# Work function and density of states near the Fermi level across films with (010) faces that contain carbon

The table lists the work function and density of states near the Fermi level of 10 films with (010) faces that contain carbon, all calculated with PBE in SIESTA. All calculations start from structures that PBEsol had already relaxed.

| crystal | crystal structure | film | work function (eV) | DOS within 0.2 eV of the Fermi level (states/eV per atom) |
|---|---|---|---|---|
| Si2GeC(010) | Cm | 5.2 Å | 4.5 | 0.204 |
| Ta3CN2(010) | Amm2 | 13.7 Å | 4.1 | 0.367 |
| Hf2TiNbC4(010) | C2/m | 7.9 Å | 3.4 | 0.325 |
| Ti3CN2(010) | C2/c | 9.0 Å | 3.3 | 0.451 |
| Ti2CN(010) | C2/m | 7.5 Å | 3.2 | 0.363 |
| HfTa2V2C5(010) | Immm | 4.4 Å | 3.1 | 0.356 |
| ZrHf3CN(010) | Amm2 | 3.8 Å | 3.1 | 0.944 |
| HfTi2CN2(010) | Imm2 | 4.3 Å | 2.5 | 0.438 |
| Zr3Hf2C2N3(010) | Immm | 9.1 Å | 2.3 | 0.169 |
| Zr6CN5(010) | Cmmm | 20.6 Å | 2.0 | 0.278 |

The density of states near the Fermi level ranges from 0.169 states/eV per atom for Zr3Hf2C2N3(010) to 0.944 states/eV per atom for ZrHf3CN(010). Knowing the work function of a crystal here tells little about its density of states near the Fermi level.